The table below gives Young's modulus and minimum direct gap for 11 crystals of three elements. All values were obtained from PBEsol calculations carried out in VASP 6.6.1.

```
crystal               Young's modulus (GPa)  minimum direct gap (eV)
CaHF (P4/nmm)                            94                     2.44
NaLiCl2 (P4/mmm)                         46                     5.45
LiS3I (P6_3)                              8                     1.83
CaSnO2 (P4mm)                            29                     1.79
Si2GeC3 (P3m1)                          408                     2.98
Mg3Se2S (P3m1)                           43                     2.56
YIn5N6 (P-3m1)                          249                     0.46
LiMgN (half-Heusler)                    202                     2.44
Si3SnO8 (Pmmm)                          387                     3.04
B3P2N (P3m1)                            367                     0.99
SrAl2C2 (P-3m1)                         244                     1.29
```

The Young's modulus ranges from 8 GPa for LiS3I to 408 GPa for Si2GeC3. No systematic connection between the Young's modulus and the minimum direct gap is apparent in these results. A mean Young's modulus of 85 GPa is found for the 3 crystals that contain lithium, compared with 228 GPa for the rest.